## Computed defect formation energy and density of states near the Fermi level for point defects in crystals that contain oxygen

In the following table, 17 point defects in crystals that contain oxygen are compared by their defect formation energy and density of states near the Fermi level, as calculated with PBEsol in VASP.

| crystal | crystal structure | defect | defect formation energy (eV) | DOS within 0.4 eV of the Fermi level (states/eV per atom) |
|---|---|---|---|---|
| CsO2 | I4/mmm | O interstitial, −2% biaxial strain in the (001) plane, cell of 25 atoms | 1.47 | 1.165 |
| ZnCuO2 | P3m1 | Zn vacancy, cell of 35 atoms | 4.17 | 0.795 |
| In2CuO4 | spinel | Cu vacancy, cell of 27 atoms | 3.09 | 0.583 |
| Ti3AlO6 | R3 | Ti vacancy (site 3 of 3), cell of 39 atoms | 1.82 | 0.522 |
| ZrNbO4 | P-4m2 | Nb interstitial, −2.4% biaxial strain in the (001) plane, cell of 25 atoms | 3.33 | 0.492 |
| Ir3RuO8 | Immm | Ru-on-Ir antisite (site 2 of 2), cell of 24 atoms | -0.82 | 0.484 |
| Sr3Fe2CuO6 | P4/mmm | O interstitial, cell of 49 atoms | -2.52 | 0.372 |
| HfNbW2O8 | P2/m | O vacancy (next to 2 Nb and 1 W), cell of 23 atoms | 5.90 | 0.363 |
| ZrHfTa2O8 | Pm | O vacancy (next to 1 Hf, 1 Ta and 2 Zr), cell of 23 atoms | 5.60 | 0.360 |
| CrO2 | P4_2/mnm | O interstitial, cell of 25 atoms | 2.74 | 0.335 |
| NbVO4 | Imm2 | O interstitial, cell of 25 atoms | -1.23 | 0.331 |
| Ba2TiNbO6 | P4/mmm | O vacancy (next to 1 Nb and 1 Ti), cell of 29 atoms | 6.26 | 0.308 |
| Li3FeCo2O6 | C2/m | O vacancy (next to 1 Co, 2 Fe and 3 Li), cell of 35 atoms | 3.20 | 0.289 |
| KLaTaFeO6 | P4mm | O vacancy (site 2 of 4), cell of 29 atoms | 4.45 | 0.276 |
| BaSrNb2O6 | P4/mmm | O vacancy (site 3 of 3), cell of 29 atoms | 6.41 | 0.272 |
| MoO3 | ReO3 type | Cu interstitial, cell of 33 atoms | 0.31 | 0.256 |
| Ga2CO | P3m1 | Ga vacancy (next to 1 C and 3 O), cell of 35 atoms | -0.06 | 0.154 |

Knowing the defect formation energy of a crystal in this table gives little indication of its density of states near the Fermi level. Of the crystals listed, the O vacancy in BaSrNb2O6 has the highest defect formation energy, at 6.41 eV, and the O interstitial in Sr3Fe2CuO6 has the lowest, at -2.52 eV. Defect energies here are for neutral defects, with atoms exchanged with the pure elements.